# Computed bulk modulus and elastic constant C11 in crystals that contain cobalt

This table summarizes calculated values of bulk modulus and elastic constant C11 for 18 crystals that contain cobalt. Each value comes from MACE-MPA-0, as implemented in MACE.

```
crystal      structure  bulk modulus (GPa)  C11 (GPa)
CoNiTe4          P-3m1                  48        113
In3CoCu           P3m1                  87        128
ZnCo2Se4        spinel                  87        129
Ga4Co            Im-3m                  88        147
AlCdCoRu          P4mm                 123        159
TiCo2Sn        Heusler                 166        193
Ti2CoCuSb2         R3m                 121        197
Fe3Co4Ni5       P4/mmm                 185        241
Ti3Co3Si2Ge        P-6                 187        265
Ti4FeCoIr2        R-3m                 182        278
Co3Ni4Pd8Pt        R3m                 179        296
Al5Co2PtRu2       P4mm                 193        300
Co3Pd2            R-3m                 181        310
MnCo6Pt         P4/mmm                 169        328
AlCoRuGe          P4mm                 215        348
Mn2GaCo4Si        R-3m                 186        354
CoNiRu2          P-6m2                 251        428
Co3Pt2W5        P4/mmm                 312        517
```

Among these crystals, Co3Pt2W5 has the highest elastic constant C11, at 517 GPa, while CoNiTe4 has the lowest, at 113 GPa. On the whole, the elastic constant C11 is higher where the bulk modulus is higher, although the trend is not strict.

An example of an exception is provided by Ti3Co3Si2Ge and MnCo6Pt. The bulk modulus is higher for Ti3Co3Si2Ge (187 GPa) than for MnCo6Pt (169 GPa), but the elastic constant C11 is lower for Ti3Co3Si2Ge, at 265 GPa against 328 GPa. The comparison of Fe3Co4Ni5 with Co3Ni4Pd8Pt gives a further case of this kind. With a bulk modulus of 185 GPa, Fe3Co4Ni5 lies above Co3Ni4Pd8Pt at 179 GPa, and still its elastic constant C11 (241 GPa) is lower than that of Co3Ni4Pd8Pt (296 GPa). If we separate the 4 crystals that contain platinum from the rest, their mean elastic constant C11 is 360 GPa, against 235 GPa for the others.